**Calculated density and volume per atom of crystals of space group I-42m that contain arsenic**

We calculated the density and volume per atom of 10 crystals of space group I-42m that contain arsenic with PBE in VASP. The results are collected in the table below.

```
crystal   density (g/cm³)  volume per atom (Å³)
GaIn3As4            5.281                  28.1
AlIn3As4            4.979                  28.0
Ga3InAs4            5.135                  25.2
In3BAs4             5.493                  24.8
ScAl3As4            3.571                  24.7
Ga4As3P             4.833                  23.0
Ga4BAs3             5.078                  21.0
Ga3BAs4             5.161                  20.9
Al3BAs4             3.895                  20.9
InB3As4             5.403                  17.2
```

- GaIn3As4 has the largest volume per atom, 28.1 Å³. InB3As4 has the smallest, 17.2 Å³.
- For these crystals, the volume per atom and the density are not related in any obvious way.
- Density is the mean atomic mass divided by the volume per atom. With the mass in u and the volume in Å³, multiplying the quotient by 1.6605 gives the density in g/cm³.
- Ga4BAs3 and Al3BAs4 have nearly the same volume per atom (21.0 Å³ and 20.9 Å³), but clearly different densities (5.078 g/cm³ and 3.895 g/cm³).
- Split the table in two groups. The 5 crystals that contain boron have a mean volume per atom of 21.0 Å³, and all others have a mean of 25.8 Å³.